## Table of densities of states near the Fermi level for crystals that contain rhenium

Below are densities of states near the Fermi level for 8 crystals that contain rhenium. They come from calculations with rSCAN, carried out in GPAW 26.7.0. Structural relaxation was done beforehand with PBE+D3(BJ). The mean atomic masses were worked out from the formulas alone.

| crystal | structure | DOS within 0.2 eV of the Fermi level (states/eV per atom) | mean atomic mass (u) |
|---|---|---|---|
| Re2Se3S | P3m1 | 0.701 | 106.90 |
| ReMoSe4 | P-6m2 | 0.548 | 99.67 |
| ReMoSe4 | Cm | 0.399 | 99.67 |
| Re2TeS3 | P3m1 | 0.573 | 99.37 |
| ReSeS | P6_3mc | 0.702 | 99.08 |
| NbReSe2S2 | P-6m2 | 0.684 | 83.53 |
| ReMoSeS3 | Pm | 0.441 | 76.22 |
| ReMoS4 | P-6m2 | 0.557 | 68.40 |

The highest density of states near the Fermi level in the table belongs to ReSeS (0.702 states/eV per atom), the lowest to ReMoSe4 (Cm) (0.399 states/eV per atom). Across these crystals, the density of states near the Fermi level does not follow the mean atomic mass in any obvious way. With mean atomic masses of 99.67 u and 99.37 u, ReMoSe4 (Cm) and Re2TeS3 are close in mean atomic mass, yet the density of states near the Fermi level is 0.399 states/eV per atom for ReMoSe4 (Cm) and 0.573 states/eV per atom for Re2TeS3.